A table of volume per atom, density of states near the Fermi level, density and formation energy for crystals that contain selenium

Using GPAW with r2SCAN+D3(BJ), the volume per atom, density of states near the Fermi level, density and formation energy of 12 crystals that contain selenium were calculated, and they are listed in the following table.

```
crystal     structure  volume per atom (Å³)  DOS within 0.2 eV of the Fermi level (states/eV per atom)  density (g/cm³)  formation energy (eV/atom)
ZrTeSe2            Pm                25.751                                                      0.113              6.1                     -1.0889
NbRhTe2Se2         Pm                23.891                                                      0.137              7.1                     -0.6255
ZrHfTe2Se2      P-3m1                27.823                                                      0.210              6.8                     -1.2802
TaWSeS3          P3m1                19.266                                                      0.412              7.8                     -1.0470
TaMoSeS3         P3m1                19.251                                                      0.416              6.5                     -1.0951
HfWSe4             Cm                22.343                                                      0.450              8.4                     -0.8864
TaWTe2Se2        P3m1                23.705                                                      0.472              9.1                     -0.4876
ReMoTe2Se2       P3m1                22.798                                                      0.605              8.4                     -0.2450
TaTlSe4         P-6m2                24.127                                                      0.808              8.0                     -0.3028
ScNbTe2Se2      P-6m2                25.803                                                      0.966              5.9                     -0.9086
NbAlTe2Se2      P-6m2                23.961                                                      1.075              6.2                     -0.4770
NbTlTe2Se2      P-6m2                25.627                                                      1.092              7.7                     -0.1664
```

The density of states near the Fermi level ranges from 0.113 states/eV per atom for ZrTeSe2 to 1.092 states/eV per atom for NbTlTe2Se2. As a tendency, the density of states near the Fermi level increases with the formation energy, so crystals with a higher formation energy mostly show a higher density of states near the Fermi level. NbRhTe2Se2 goes against this tendency: its formation energy is higher than that of TaMoSeS3 (-0.6255 eV/atom against -1.0951 eV/atom), yet its density of states near the Fermi level is lower (0.137 states/eV per atom against 0.416 states/eV per atom). On average, the density of states near the Fermi level is 0.818 states/eV per atom for the 4 crystals that contain niobium and 0.436 states/eV per atom for the rest.